Each row of the table is one of 8 films that contain nitrogen. The columns give the electron affinity, minimum direct gap and ionisation energy from HSE06@PBE calculations. GPAW 26.7.0 was used for all of them. The geometries come from an earlier relaxation with PBE.

```
crystal           crystal structure                    film  electron affinity (eV)  minimum direct gap (eV)  ionisation energy (eV)
Si2CN4(100)                    Aea2                  11.1 Å                    2.32                     5.16                    7.45
MgSiN2(11-20)                  P3m1                   7.8 Å                    2.77                     2.98                    5.74
YAlGaN3(100)                   P2_1                   5.1 Å                    1.71                     2.54                    4.24
AlBPN(11-20)                   P3m1                  11.1 Å                    3.15                     2.27                    5.42
AlB2N3(010)                      Cm                   5.3 Å                    2.36                     3.74                    6.11
Si15As2N18(0001)                  –  7 Å, As at the surface                    3.96                     2.01                    5.86
AlIn2N3(100)                 Cmc2_1                   5.1 Å                    4.29                     1.35                    5.55
AlN(0001)                  P6_3/mmc                  14.6 Å                    1.68                     4.37                    6.00
```

Look at the minimum direct gap and the electron affinity side by side. Where the minimum direct gap is larger, the electron affinity is mostly smaller. One exception is AlB2N3(010) against YAlGaN3(100). AlB2N3(010) has the larger minimum direct gap (3.74 eV against 2.54 eV). Yet its electron affinity is larger: 2.36 eV against 1.71 eV. The minimum direct gap is largest for Si2CN4(100) (5.16 eV). It is smallest for AlIn2N3(100) (1.35 eV).